For 13 crystals with the rock-salt structure, the volume per atom and band gap were calculated at the PBE0 level using VASP. The results are collected in the following table.

```json
[
  {"crystal": "MoSe", "volume per atom (Å³)": 17.03, "band gap (eV)": 0.00},
  {"crystal": "EuS", "volume per atom (Å³)": 26.42, "band gap (eV)": 1.23},
  {"crystal": "SnO", "volume per atom (Å³)": 16.33, "band gap (eV)": 1.75},
  {"crystal": "AlCl", "volume per atom (Å³)": 28.79, "band gap (eV)": 2.05},
  {"crystal": "BaTe", "volume per atom (Å³)": 44.08, "band gap (eV)": 2.98},
  {"crystal": "BaS", "volume per atom (Å³)": 33.14, "band gap (eV)": 3.74},
  {"crystal": "CsH", "volume per atom (Å³)": 32.44, "band gap (eV)": 3.96},
  {"crystal": "NaI", "volume per atom (Å³)": 33.81, "band gap (eV)": 5.34},
  {"crystal": "SrO", "volume per atom (Å³)": 17.17, "band gap (eV)": 5.49},
  {"crystal": "RbBr", "volume per atom (Å³)": 41.86, "band gap (eV)": 6.17},
  {"crystal": "KBr", "volume per atom (Å³)": 37.05, "band gap (eV)": 6.28},
  {"crystal": "KCl", "volume per atom (Å³)": 31.77, "band gap (eV)": 7.18},
  {"crystal": "NaF", "volume per atom (Å³)": 12.49, "band gap (eV)": 9.20}
]
```

The volume per atom ranges from 12.49 Å³ for NaF to 44.08 Å³ for BaTe. The volume per atom and the band gap show no clear relation in this table.